Band gaps of crystals that contain gallium

For 13 crystals that contain gallium, the band gaps were calculated with mBJ. The calculations were run in VASP, and the results are collected in the table below. Structural relaxation preceded these calculations and was done with PBE. Unlike the other columns, the mean atomic mass comes from the formula alone.

| crystal | structure | mean atomic mass (u) | band gap (eV) |
|---|---|---|---|
| AlGaIn2Sb4 | Pmm2 | 101.67 | 0.473 |
| GaBiO3 | P6_3/mmc | 65.34 | 2.571 |
| AlGa2As3 | P3m1 | 65.20 | 1.471 |
| GaIn5N6 | P3m1 | 60.66 | 0.840 |
| AlGa2As2P | Imm2 | 57.87 | 2.036 |
| AlGa2AsP2 | P3m1 | 50.55 | 2.247 |
| GaCuS2 | R3m | 49.35 | 0.778 |
| Ga2Cd3GeO8 | Cm | 48.38 | 2.111 |
| Ga3PN2 | Imm2 | 44.69 | 1.047 |
| ScGaO3 | R32 | 32.54 | 5.614 |
| ScAlGaN3 | Cmcm | 30.61 | 2.789 |
| AlGaO3 | R-3 | 28.94 | 5.665 |
| Li2AlGaO4 | C222_1 | 21.82 | 5.995 |

The band gap ranges from 0.473 eV for AlGaIn2Sb4 to 5.995 eV for Li2AlGaO4. In general, the band gap falls as the mean atomic mass rises, though not in every case.

The tendency does not hold for GaBiO3 and GaCuS2. Of the two, GaBiO3 has the higher mean atomic mass, at 65.34 u compared with 49.35 u. Its band gap, however, is larger: 2.571 eV compared with 0.778 eV. The mean band gap is 4.391 eV for the 5 crystals that contain oxygen. It is 1.460 eV for all other crystals in the table.